The following table contains calculated minimum direct gap, density and volume per atom for 11 crystals that contain indium. The calculations used TPSS as implemented in VASP 6.6.1. Values of the mean atomic mass were not calculated but follow from the composition stated in the formula.

| crystal | mean atomic mass (u) | minimum direct gap (eV) | density (g/cm³) | volume per atom (Å³) |
|---|---|---|---|---|
| Sc2AlInN4 (R3m) | 35.97 | 1.7 | 5.4 | 11.1 |
| InAlN2 (R-3m) | 42.45 | 2.1 | 6.6 | 10.6 |
| Sc2GaInS6 (P-6m2) | 46.68 | 0.3 | 3.5 | 22.3 |
| ScInN2 (Pmc2_1) | 46.95 | 2.1 | 5.1 | 15.2 |
| Al2Ga3InP6 (P3m1) | 46.98 | 1.1 | 3.6 | 21.5 |
| Ga2InN3 (P3m1) | 49.38 | 0.3 | 6.3 | 13.0 |
| YInN2 (R3m) | 57.94 | 0.7 | 5.6 | 17.2 |
| InP (wurtzite) | 72.90 | 0.7 | 4.6 | 26.3 |
| InP (zinc blende) | 72.90 | 0.6 | 4.6 | 26.3 |
| AlIn2As2P (Cm) | 72.91 | 0.7 | 4.7 | 26.0 |
| AlIn5As4P2 (Cm) | 80.23 | 0.2 | 4.9 | 27.1 |

The density tends to fall as the volume per atom rises across the table. Although AlIn5As4P2 has a larger volume per atom than Sc2GaInS6 (27.1 Å³ and 22.3 Å³), its density of 4.9 g/cm³ is higher than the 3.5 g/cm³ of Sc2GaInS6.

For AlIn5As4P2, the larger volume per atom is more than offset by a higher mean atomic mass, 80.23 u compared with 46.68 u for Sc2GaInS6, and AlIn5As4P2 is consequently denser than Sc2GaInS6. For the 5 crystals that contain nitrogen, the density averages 5.8 g/cm³. The remaining crystals average 4.3 g/cm³.